## Band gaps of crystals that contain strontium

We take 18 crystals that contain strontium and compare their band gaps, calculated with PBEsol using GPAW. We used structures already relaxed with PBE and did not relax them again. No calculation is needed for the mean atomic mass, since the formula fixes it.

| crystal | structure | band gap (eV) | mean atomic mass (u) |
|---|---|---|---|
| SrInBi | P6_3/mmc | 0.00 | 137.14 |
| BaSrCd4Sb4 | P2/m | 0.00 | 116.16 |
| Sr3Ca | Cu3Au type | 0.00 | 75.73 |
| SrAgSeF | P4/nmm | 0.91 | 73.36 |
| Sr2TaBiO6 | I4/m | 2.59 | 66.12 |
| SrHf2SnO6 | Amm2 | 3.34 | 65.93 |
| SrS | rock salt | 2.40 | 59.84 |
| Sr2NbBiO6 | I4/m | 2.13 | 57.31 |
| Sr2Zr2P3Cl3 | Amm2 | 0.00 | 55.70 |
| SrRuN2 | P4/nmm | 0.00 | 54.18 |
| Sr2VBiO6 | I4/m | 0.78 | 53.12 |
| BaSrV2S6 | P-6m2 | 0.00 | 51.92 |
| SrRuO3 | I4/mcm | 0.00 | 47.34 |
| SrGeN2 | P4/nmm | 0.00 | 47.07 |
| Sr2TiSnO6 | I4/m | 2.85 | 43.78 |
| Ba2SrTi3O9 | P3m1 | 2.41 | 43.32 |
| SrHfAl2O6 | P4/mmm | 2.08 | 41.61 |
| Sr2ZrTiO6 | P4mm | 2.50 | 41.03 |

The series Sr2VBiO6 0.78 eV, Sr2NbBiO6 2.13 eV, Sr2TaBiO6 2.59 eV shows the band gap rising at each step down the group. In this table, mean atomic mass and band gap show no clear relation. The 9 crystals that contain oxygen have a mean band gap of 2.08 eV. For the others it is 0.37 eV.

Keep in mind that these calculations say nothing about whether each crystal can be made. Some are known only on paper.